## Table of surface energy and maximum atomic spin moment: films with (001) faces

The table below lists the surface energy and maximum atomic spin moment of 8 films with (001) faces, which I calculated with PBEsol in GPAW.

| crystal | crystal structure | film | surface energy (J/m²) | max. spin moment of an atom (μB) |
|---|---|---|---|---|
| CoCu(001) | Pmmn | 20.1 Å | 2.101 | 1.58 |
| FeCo(001) | P2/c | 3.4 Å | 2.838 | 2.79 |
| VO2(001) | rutile | 4.2 Å | 1.659 | 0.75 |
| Co3Pd2(001) | C2/m | 8.2 Å | 2.304 | 1.96 |
| Fe2Co3(001) | C2/m | 7.9 Å | 3.035 | 2.68 |
| CoO(001) | rock salt | 6.2 Å | 0.694 | 2.51 |
| Ga3Fe(001) | P4_2/mnm | 13.0 Å | 1.943 | 1.17 |
| Rb2CuBr2Cl2(001) | Cmce | 10.7 Å | 0.132 | 0.48 |

Fe2Co3(001) has the highest surface energy in the table, 3.035 J/m², and Rb2CuBr2Cl2(001) has the lowest surface energy, 0.132 J/m². On the whole, the maximum atomic spin moment is larger where the surface energy is higher. CoCu(001) and CoO(001) go against this. CoCu(001) has the higher surface energy of the two, 2.101 J/m² compared with 0.694 J/m², but its maximum atomic spin moment, 1.58 μB, is smaller than the 2.51 μB of CoO(001). Averaged over the 3 crystals that contain iron, the surface energy is 2.605 J/m². For the rest it is 1.378 J/m².